Computed density of states near the Fermi level and Fermi velocity of crystals of space group Pmm2

For 7 crystals of space group Pmm2, I calculated the density of states near the Fermi level and Fermi velocity with revTPSS in VASP 6.6.1, and the results are in the table below. The crystal structures were relaxed with r2SCAN before these calculations. Unlike the other columns, the mean atomic mass is simply worked out from the formula.

| crystal | DOS within 0.2 eV of the Fermi level (states/eV per atom) | mean atomic mass (u) | mean Fermi velocity (×10⁵ m/s) |
|---|---|---|---|
| AlGaSbN | 0.298 | 58.1 | 7.80 |
| LuYZrTa | 1.047 | 134.0 | 2.43 |
| CoPtW2 | 0.562 | 155.4 | 4.52 |
| IrRu3 | 0.813 | 123.9 | 5.77 |
| NbWSiC | 0.443 | 79.2 | 4.01 |
| CoRu3 | 0.983 | 90.5 | 3.97 |
| RhRu3 | 0.896 | 101.5 | 5.03 |

There is a tendency for a higher density of states near the Fermi level to come with a lower Fermi velocity. Compare IrRu3 with NbWSiC. The density of states near the Fermi level of IrRu3 is higher (0.813 states/eV per atom against 0.443 states/eV per atom), and still its Fermi velocity of 5.77 ×10⁵ m/s is higher than that of NbWSiC, which is 4.01 ×10⁵ m/s. Whether all of these crystals can be made is not something these calculations tell us. Some are known only on paper.